Below are 14 crystals of three elements with their band gaps. The values were calculated with PBE0, using the unnamed code. For completeness: the mean atomic mass is derived from the formula alone.

```
crystal         structure  mean atomic mass (u)  band gap (eV)
H4NF               P6_3mc                   6.2            8.6
BaFI               P4/nmm                  94.4            5.7
ZnSnP2              P-4m2                  61.5            2.0
CdAl2O4            spinel                  32.9            5.3
KNiF3    cubic perovskite                  31.0            6.0
LiInTe2      chalcopyrite                  94.2            3.0
LiHS                 Ama2                  13.3            5.4
BaHCl              P4/nmm                  57.9            5.1
Cs2SnI6             Fm-3m                 127.3            1.6
BaTiO3               Amm2                  46.6            4.6
GaIn3P4             P-4m2                  67.3            2.2
BaTiO3                R3m                  46.6            4.6
CdSnAs2             I-42d                  95.2            0.7
Al2SbP             Pmc2_1                  51.7            2.1
```

In most cases, the crystal with the larger band gap has the lower mean atomic mass. An exception is BaFI: its band gap is larger than that of Al2SbP (5.7 eV against 2.1 eV), yet its mean atomic mass is higher (94.4 u against 51.7 u). The band gap ranges from 0.7 eV for CdSnAs2 to 8.6 eV for H4NF. Split the table by whether the crystals contain fluorine: the 3 that do average 6.8 eV in band gap, the others 3.3 eV.